Computed density of states near the Fermi level, change in volume per atom and distance to the site's neighbours for a set of point defects in crystals that contain silicon

For each of the 18 point defects in crystals that contain silicon below, the density of states near the Fermi level, change in volume per atom and distance to the site's neighbours were calculated with PBE, using GPAW.

| crystal | crystal structure | defect | DOS within 0.4 eV of the Fermi level (states/eV per atom) | change in volume (%) | mean distance to neighbours (Å) |
|---|---|---|---|---|---|
| Si3Ge4Sn | P3m1 | Ga-doped, cell of 32 atoms | 0.087 | -1.626 | 2.46 |
| TiSi | Pnma | 25% Ge | 0.431 | 2.106 | 2.63 |
| HfTiSi4 | F222 | W-doped, cell of 36 atoms | 0.309 | -1.730 | 2.70 |
| MoSiC2 | R3m | 25% Ta | 0.421 | 1.428 | 2.11 |
| NiPtSi2 | Pmn2_1 | 25% Pd, −3.6% biaxial strain in the (010) plane | 0.278 | 1.757 | 2.65 |
| TiCoSi | P-62m | 11.1% Ge | 0.737 | 0.756 | 2.50 |
| Ta5Si3 | I4/mcm | 8.33% Ge | 0.369 | 0.413 | 2.63 |
| Si5GeSnC5 | P3m1 | Ga-doped, cell of 48 atoms | 0.093 | 1.052 | 2.07 |
| W4Si7Ge | Amm2 | Zn-doped, cell of 24 atoms | 0.245 | 0.557 | 2.67 |
| SiGe2Sn | R3m | Al-doped, cell of 28 atoms | 0.128 | 0.300 | 2.54 |
| Ti2CoNiSi2 | Pmn2_1 | 25% Hf | 0.692 | 2.984 | 2.78 |
| Co4NiSi10 | C2/m | 25% Pt | 0.249 | 5.238 | 2.50 |
| Si3Ge3C2 | P3m1 | Sn-doped, cell of 32 atoms | 0.181 | 1.623 | 2.49 |
| TaSiC2 | P3m1 | 11.1% V | 0.303 | -1.274 | 1.97 |
| NbSiC2 | P3m1 | 16.7% Bi | 0.301 | 9.180 | 2.51 |
| Ti2Si3Ge | C2 | 16.7% As | 0.332 | 1.442 | 2.75 |
| WSi2 | I4/mmm | 25% Bi | 0.326 | 18.850 | 2.85 |
| HfTiSi2 | P2_1/m | 25% Zr, +3% biaxial strain in the (100) plane | 0.411 | 0.239 | 2.76 |

The distance to the site's neighbours shows no obvious dependence on the change in volume per atom across the table.